The table lists the density and volume per atom of 14 crystals that contain gallium, as calculated with PBEsol in VASP 6.6.1. The mean atomic mass is derived from the formula of each crystal rather than calculated.

| crystal | structure | mean atomic mass (u) | density (g/cm³) | volume per atom (Å³) |
|---|---|---|---|---|
| Al3GaB2N6 | P3m1 | 21 | 3.886 | 9.1 |
| GaAl3As4 | R3m | 56 | 4.085 | 22.9 |
| Al7GaNi4 | R3m | 41 | 4.599 | 14.8 |
| Li2La2GaSi2 | Cmc2_1 | 60 | 4.710 | 21.0 |
| Ga5P3N2 | Imm2 | 47 | 4.824 | 16.2 |
| AlGaInAs3 | Pm | 73 | 4.928 | 24.5 |
| AlGaInSb3 | Imm2 | 96 | 5.190 | 30.8 |
| Ga3In3Sb3As2P | Pm | 92 | 5.454 | 27.9 |
| Ga6Sb5As | Cm | 92 | 5.537 | 27.5 |
| YGa2N3 | Cm | 45 | 5.598 | 13.4 |
| AlGaIn2Se6 | R3 | 80 | 5.760 | 23.1 |
| Ga3Sb3As2N4 | P3m1 | 65 | 5.836 | 18.5 |
| GaInTe2 | Pmn2_1 | 110 | 6.735 | 27.1 |
| Cr6GaPb | Pm-3 | 74 | 9.461 | 12.9 |

- For AlGaInSb3, a volume per atom of 30.8 Å³ is calculated, which is the largest in the table. The smallest volume per atom is that of Al3GaB2N6, 9.1 Å³.
- Crystals with a higher mean atomic mass tend to have a larger volume per atom as well.
- This does not hold for every pair. Cr6GaPb has a higher mean atomic mass than GaAl3As4 (74 u against 56 u), but a smaller volume per atom (12.9 Å³ against 22.9 Å³).
- For AlGaInAs3 and Cr6GaPb, almost equal values of mean atomic mass are found, 73 u and 74 u, while the volume per atom differs clearly: 24.5 Å³ against 12.9 Å³.
- Among the listed crystals, 5 contain indium. Their mean volume per atom is 26.7 Å³, against 17.4 Å³ for the others.